### Calculated Fermi velocity and mean nearest-neighbour distance of crystals that contain niobium

This table covers 8 crystals that contain niobium. For each crystal it gives the Fermi velocity and mean nearest-neighbour distance. The values come from calculations with AM05 in SIESTA 5.4.2.

| crystal | mean Fermi velocity (×10⁵ m/s) | mean nearest-neighbour distance (Å) |
|---|---|---|
| NbC (rock salt) | 8.24 | 2.225 |
| NbMoN2 (P-3m1) | 6.15 | 2.179 |
| NbAl2 (fluorite) | 3.84 | 2.678 |
| TaNbC (P3m1) | 3.46 | 2.177 |
| TaNbRuW (F-43m) | 3.34 | 2.740 |
| NbVC (P3m1) | 2.38 | 2.078 |
| TaNbN (P3m1) | 6.40 | 2.152 |
| NbNiSi (half-Heusler) | 3.16 | 2.431 |

No crystal in the table has a mean nearest-neighbour distance above that of TaNbRuW, which is 2.740 Å. No crystal has one below that of NbVC, which is 2.078 Å. For these crystals, knowing the mean nearest-neighbour distance does not help to guess the Fermi velocity. Compare NbMoN2 with TaNbC. The mean nearest-neighbour distance is almost equal, 2.179 Å against 2.177 Å. The Fermi velocity is not, 6.15 ×10⁵ m/s against 3.46 ×10⁵ m/s.